## Computed mean nearest-neighbour distance and formation energy of crystals that contain sulfur

For 6 crystals that contain sulfur, the table gives the mean nearest-neighbour distance and formation energy. The values come from calculations with PBEsol, carried out in VASP. Unlike the other columns, the mean atomic mass requires no calculation beyond the formula.

```
crystal       structure  mean nearest-neighbour distance (Å)  formation energy (eV/atom)  mean atomic mass (u)
Cd2Hg6Te6SeS        R3m                                 2.70                     -0.2015                 144.1
LuS           NiAs type                                 2.69                     -1.9066                 103.5
Zn2Cd2Te2SeS       Amm2                                 2.51                     -0.4785                  90.2
ZnCd2HgS4            P1                                 2.42                     -0.5413                  77.4
Li4SeS3            P3m1                                 2.40                     -0.9433                  25.4
GeS2             rutile                                 2.35                     -0.0641                  45.6
```

The mean nearest-neighbour distance ranges from 2.35 Å for GeS2 to 2.70 Å for Cd2Hg6Te6SeS. The mean atomic mass broadly follows the mean nearest-neighbour distance. Li4SeS3 and GeS2 form an exception. The mean nearest-neighbour distance of Li4SeS3 (2.40 Å) is larger than that of GeS2 (2.35 Å). Even so, the mean atomic mass of Li4SeS3 (25.4 u) is lower than that of GeS2 (45.6 u).